I used the unnamed code with PBE to calculate the densities of 13 crystals of space group Ia-3. The table collects the results. I did not calculate the mean atomic mass. It follows directly from the formula of each crystal.

| crystal | mean atomic mass (u) | density (g/cm³) |
|---|---|---|
| Bi | 209.0 | 8.0 |
| Cd | 112.4 | 5.9 |
| Ag | 107.9 | 7.1 |
| Ru | 101.1 | 9.6 |
| Br | 79.9 | 3.8 |
| As | 74.9 | 4.9 |
| Ga | 69.7 | 5.2 |
| Cu | 63.5 | 6.6 |
| Ni | 58.7 | 7.0 |
| V | 50.9 | 5.5 |
| P | 31.0 | 2.8 |
| Si | 28.1 | 2.5 |
| Na | 23.0 | 0.9 |

No crystal here has a density above that of Ru (9.6 g/cm³) or below that of Na (0.9 g/cm³). I find that a higher mean atomic mass usually goes with a higher density here. I note Br and Ni as one departure from the rule. The mean atomic mass of Br (79.9 u) is higher than that of Ni (58.7 u), and still its density, 3.8 g/cm³, is lower than 7.0 g/cm³. I find Br to be less dense than Ni despite its heavier atoms. Each atom occupies more space (35.03 Å³ against 14.00 Å³), and that accounts for the difference. Because PBE usually overestimates volumes slightly, the densities given here are likely slightly below measured values.